Computed elastic constant C11, elastic constant C44, shear modulus and Debye temperature of crystals of four elements

Using UPET and PET-OMat-S, we determined the elastic constant C11, elastic constant C44, shear modulus and Debye temperature of 14 crystals of four elements. The table summarizes these results.

| crystal | structure | C11 (GPa) | C44 (GPa) | shear modulus (GPa) | elastic Debye temperature (K) |
|---|---|---|---|---|---|
| Li2FeP2Te6 | P312 | 65.9 | 5 | 12.44 | 173.7 |
| Zn3Cd3SeS5 | P3m1 | 86.3 | 20 | 22.96 | 260.0 |
| CaTiCuH6 | F-43m | 88.4 | 26 | 24.33 | 454.6 |
| Al3GaSb2As2 | P-4m2 | 105.8 | 42 | 32.75 | 307.9 |
| Al5Sb2As2P | R3m | 107.0 | 31 | 33.97 | 343.4 |
| Al6PtRh4Ir | P4/mmm | 282.2 | 103 | 60.81 | 350.8 |
| HfNbSiC | P4/mmm | 247.4 | 48 | 78.04 | 405.7 |
| TaFePb2O6 | P4/mmm | 309.4 | 64 | 78.19 | 406.3 |
| Al2FeRuO6 | R3 | 327.7 | 85 | 89.32 | 643.8 |
| HfV2WN2 | P4mm | 388.8 | 102 | 119.63 | 470.4 |
| Zr3HfCN3 | R3m | 419.3 | 157 | 142.02 | 583.3 |
| VW2Si5Ge | I4mm | 318.5 | 165 | 143.53 | 564.1 |
| Al2GaBN4 | I-4 | 348.9 | 192 | 145.67 | 921.8 |
| TaVCN | P4/mmm | 471.2 | 134 | 169.61 | 612.3 |

The extremes of the Debye temperature were 921.8 K for Al2GaBN4 and 173.7 K for Li2FeP2Te6. The data showed a general tendency for the Debye temperature to be higher where the shear modulus was higher.

One deviation concerned Al6PtRh4Ir and CaTiCuH6. Although Al6PtRh4Ir had the higher shear modulus, with 60.81 GPa against 24.33 GPa, its Debye temperature (350.8 K) was lower than that of CaTiCuH6 (454.6 K). Despite a similar shear modulus, 143.53 GPa for VW2Si5Ge and 145.67 GPa for Al2GaBN4, their Debye temperature differed markedly, at 564.1 K and 921.8 K. For the 4 crystals that contain nitrogen, the mean Debye temperature came to 646.9 K. For the remaining crystals it came to 391.0 K.